Maximum atomic spin moment, electron affinity and ionisation energy calculated for films that contain nickel

For 7 films that contain nickel we have calculated the maximum atomic spin moment, electron affinity and ionisation energy with PBE, using Quantum ESPRESSO, and the results are collected in the following table.

| crystal | crystal structure | film | max. spin moment of an atom (μB) | electron affinity (eV) | ionisation energy (eV) |
|---|---|---|---|---|---|
| MgNiO2(11-20) | R-3m | 4.5 Å | 1.110 | 3.9 | 3.95 |
| Zn2NiO3(110) | – | 10 Å, Ni at the surface | 1.377 | 5.0 | 5.16 |
| CoNiF4(010) | Cmmm | 13.3 Å | 2.651 | 5.9 | 5.94 |
| LiNiO2(100) | C2/m | 9.6 Å | 0.686 | 6.2 | 6.32 |
| NiWO4(001) | P2/c | 5.0 Å | 1.461 | 6.4 | 6.52 |
| NiAs2O6(11-20) | P-31m | 7.3 Å | 1.541 | 6.0 | 6.75 |
| MgNiF4(100) | Cmmm | 9.9 Å | 1.665 | 6.6 | 6.85 |

The electron affinity spans a range from 3.9 eV for MgNiO2(11-20) up to 6.6 eV for MgNiF4(100). The ionisation energy tends to follow the electron affinity. Crystals whose electron affinity is larger mostly show a higher ionisation energy, though not in every case. Compare LiNiO2(100) with NiAs2O6(11-20). The electron affinity is 6.2 eV for LiNiO2(100) and 6.0 eV for NiAs2O6(11-20), so that of LiNiO2(100) is larger. Even so, the ionisation energy of LiNiO2(100), 6.32 eV, is lower than that of NiAs2O6(11-20), 6.75 eV.